Computed density of states near the Fermi level and formation energy for crystals of three elements

Using GPAW 26.7.0 at the PBEsol level, we calculated the density of states near the Fermi level and formation energy of 10 crystals of three elements. The table summarizes the results. Unlike the other columns, the mean atomic mass comes directly from the formula, not from the calculations.

```
crystal          structure  mean atomic mass (u)  DOS within 0.2 eV of the Fermi level (states/eV per atom)  formation energy (eV/atom)
InFeO3                 R3m                 43.73                                                      0.487                       −1.07
MoCS                Cmc2_1                 46.67                                                      0.203                        0.20
AuPd3Sn4              C2/m                123.88                                                      0.451                       −0.47
HfPbO2                 R3m                104.42                                                      0.358                       −1.89
V6NiSn                Pm-3                 60.38                                                      1.711                       −0.07
GePb5C4               P3m1                115.67                                                      0.222                        1.29
TiPtGe2             Pmn2_1                 97.05                                                      0.408                       −0.54
CaVO3     cubic perovskite                 27.80                                                      0.307                       −2.77
NbWC                Pmn2_1                 96.25                                                      0.440                       −0.39
HfTiB2              Pmc2_1                 61.99                                                      0.501                       −0.81
```

V6NiSn has the highest density of states near the Fermi level in the table at 1.711 states/eV per atom, while MoCS has the lowest at 0.203 states/eV per atom. No consistent trend connects the density of states near the Fermi level with the formation energy here.